Results for nitrogen interstitials: density of states near the Fermi level and maximum atomic spin moment

For 6 nitrogen interstitials, the density of states near the Fermi level and maximum atomic spin moment were calculated with PBEsol in Quantum ESPRESSO. The results follow.

| crystal | crystal structure | defect | DOS within 0.4 eV of the Fermi level (states/eV per atom) | max. spin moment of an atom (μB) |
|---|---|---|---|---|
| Nb3CrS6 | P6_322 | N interstitial, cell of 41 atoms | 0.290 | 2.295 |
| MnB2 | P6/mmm | N interstitial, cell of 25 atoms | 0.444 | 1.923 |
| CoPd | R-3m | N interstitial, cell of 33 atoms | 1.145 | 1.826 |
| Co | fcc | N interstitial, cell of 28 atoms | 1.052 | 1.700 |
| Ni | fcc | N interstitial, cell of 28 atoms | 1.462 | 0.652 |
| Li3Cu2O4 | C2/m | N interstitial, cell of 28 atoms | 0.223 | 0.362 |

At the two ends of the range in maximum atomic spin moment stand the N interstitial in Nb3CrS6, with 2.295 μB, and the N interstitial in Li3Cu2O4, with 0.362 μB. Sorting by density of states near the Fermi level gives no consistent order in maximum atomic spin moment.